## Calculated degree of spin polarisation near the Fermi level, maximum atomic spin moment and density of crystals that contain oxygen

The table lists the degree of spin polarisation near the Fermi level, maximum atomic spin moment and density of 8 crystals that contain oxygen, calculated with AM05 in SIESTA 5.4.2.

<table>
<tr><th>crystal</th><th>structure</th><th>degree of spin polarisation (%)</th><th>max. spin moment of an atom (μB)</th><th>density (g/cm³)</th></tr>
<tr><td>Ba2TaRuO6</td><td>P4/mmm</td><td>21.0</td><td>0.68</td><td>8.2</td></tr>
<tr><td>Ba2TaRuO6</td><td>Fm-3m</td><td>32.1</td><td>0.43</td><td>8.2</td></tr>
<tr><td>LaVO3</td><td>R-3c</td><td>84.9</td><td>1.68</td><td>6.7</td></tr>
<tr><td>TiBO3</td><td>R-3c</td><td>100.0</td><td>0.92</td><td>3.8</td></tr>
<tr><td>BaCaRu2O6</td><td>Imm2</td><td>2.8</td><td>1.04</td><td>6.5</td></tr>
<tr><td>SrMnNO2</td><td>P4/mmm</td><td>39.4</td><td>1.91</td><td>5.7</td></tr>
<tr><td>Sr2HfRuO6</td><td>I4/m</td><td>86.5</td><td>1.31</td><td>7.2</td></tr>
<tr><td>Al2RuBiO6</td><td>R3</td><td>92.1</td><td>0.76</td><td>7.3</td></tr>
</table>

Crystals with a larger maximum atomic spin moment mostly have a lower density. LaVO3 does not follow this tendency: its maximum atomic spin moment is larger than that of TiBO3 (1.68 μB compared with 0.92 μB), yet its density is higher (6.7 g/cm³ compared with 3.8 g/cm³).

Of the crystals in the table, 5 contain ruthenium. Their mean maximum atomic spin moment is 0.84 μB, while the others average 1.50 μB. SrMnNO2 shows the largest maximum atomic spin moment in the table, 1.91 μB, while Ba2TaRuO6 (Fm-3m) shows the smallest, 0.43 μB.